**Overview of densities of states near the Fermi level for crystals that contain platinum**

Below are 14 crystals that contain platinum with their densities of states near the Fermi level, as calculated in VASP with r2SCAN+rVV10. We relaxed the structures with PBEsol first and then ran the calculations on them. The mean atomic mass is not a calculated result. It follows directly from the formula.

```
crystal      structure  mean atomic mass (u)  DOS within 0.2 eV of the Fermi level (states/eV per atom)
NiPtGe2         P2_1/m                  99.8                                                       0.34
PdPtGe           I-4m2                 124.7                                                       0.26
Fe2NiPt           Cmmm                  91.4                                                       0.58
YPt               Pnma                 142.0                                                       0.55
Al5PtW2         P4/mmm                  87.2                                                       0.51
Ag3PtSn4          P2/m                 124.2                                                       0.34
CoCuPtRu          P4mm                 104.7                                                       0.96
PtMo2              R32                 129.0                                                       0.77
NiPtGe        P6_3/mmc                 108.8                                                       0.57
Zn3Pt3Sn2         Pmm2                 127.3                                                       0.35
PdPt3Si2Ge2         Pm                 111.6                                                       0.23
Ni3Pt3Sb2        P-4m2                 125.6                                                       0.87
AlPtRu            Cmcm                 107.7                                                       0.81
Cu5AgPtIr         Pmm2                 101.6                                                       0.44
```

The density of states near the Fermi level ranges from 0.23 states/eV per atom for PdPt3Si2Ge2 up to 0.96 states/eV per atom for CoCuPtRu. In this table the mean atomic mass and the density of states near the Fermi level do not seem to be related in any clear way.

These results don't settle whether each crystal can be made. Some of them have only ever existed on paper.